**Calculated density of states near the Fermi level, surface energy and work function of films that contain platinum**

The table below lists the density of states near the Fermi level, surface energy and work function of 15 films that contain platinum, as calculated with PBEsol in Quantum ESPRESSO.

```
crystal          crystal structure    film  DOS within 0.2 eV of the Fermi level (states/eV per atom)  surface energy (J/m²)  work function (eV)
NaInPtPb(110)                F-43m   4.9 Å                                                      0.404                   0.31                 3.1
PtPb4(101)                  P4/nbm   4.4 Å                                                      0.531                   0.49                 3.9
NiPtTe2(11-20)                 R3m   7.8 Å                                                      0.653                   0.81                 4.8
Li2Pt(11-20)                P6/mmm  10.4 Å                                                      0.264                   1.00                 3.6
AlIn3Pt2(010)                 Cmmm  18.8 Å                                                      0.430                   1.28                 4.6
SrPtSi(001)                  P2_13  12.9 Å                                                      0.449                   1.30                 3.4
ZrPtGe2(100)                Pmn2_1   8.2 Å                                                      0.522                   1.37                 4.2
Zn2PdPt(110)                  Pmmm   4.4 Å                                                      0.280                   1.48                 4.8
Al3Ni2Pt(100)                 Cmmm   6.2 Å                                                      0.460                   1.60                 4.8
AuPt(11-20)                WC type   6.9 Å                                                      0.747                   1.72                 5.2
Cu5Pt(100)                    C2/m  10.5 Å                                                      0.383                   1.87                 4.7
AlPt(110)                    P2_13   3.4 Å                                                      0.597                   1.87                 4.6
PdPtGe2(010)                Pmc2_1  18.4 Å                                                      0.442                   1.89                 4.8
PtRuRe2Si2(100)             Pmn2_1   7.9 Å                                                      0.709                   2.77                 5.1
PtRu5(010)                    Pmmn  12.9 Å                                                      1.218                   3.35                 5.3
```

There is a tendency for work function and surface energy to go together: a larger work function generally comes with a higher surface energy. Compare NiPtTe2(11-20) with ZrPtGe2(100). The work function of NiPtTe2(11-20) is 4.8 eV, that of ZrPtGe2(100) 4.2 eV, and yet the surface energy of NiPtTe2(11-20) (0.81 J/m²) is lower than that of ZrPtGe2(100) (1.37 J/m²).

Zn2PdPt(110) and AlPt(110) also run against the tendency. Although the work function of Zn2PdPt(110) is larger (4.8 eV, compared with 4.6 eV for AlPt(110)), its surface energy is lower, at 1.48 J/m² as opposed to 1.87 J/m². The largest work function in the table belongs to PtRu5(010), at 5.3 eV, and the smallest to NaInPtPb(110), at 3.1 eV.